This table lists the minimum direct gap and density of 11 crystals that contain oxygen, which I calculated with PBEsol in Quantum ESPRESSO.

```
crystal	minimum direct gap (eV)	density (g/cm³)
GeSb2O6 (P-31m)	1.9	5.8
KGaO2 (R-3m)	3.4	4.9
Ba3Ti2SnO9 (Cmmm)	2.4	6.5
Zn4S3O (P3m1)	0.7	4.5
V2GaInO8 (P-1)	2.0	5.5
ZrTiPb2O6 (Imm2)	2.7	8.1
SrAl2B2O7 (R32)	4.7	2.7
Bi2O3 (P31c)	1.4	10.1
SrLaScO4 (I4mm)	3.3	5.6
RbLaHf2O6 (P4/mmm)	3.6	8.2
Mg2Zn3CdO6 (R3)	1.2	5.0
```

Of all the crystals here, Bi2O3 has the highest density (10.1 g/cm³) and SrAl2B2O7 the lowest density (2.7 g/cm³). I could not find a clear link between the density and the minimum direct gap in these data.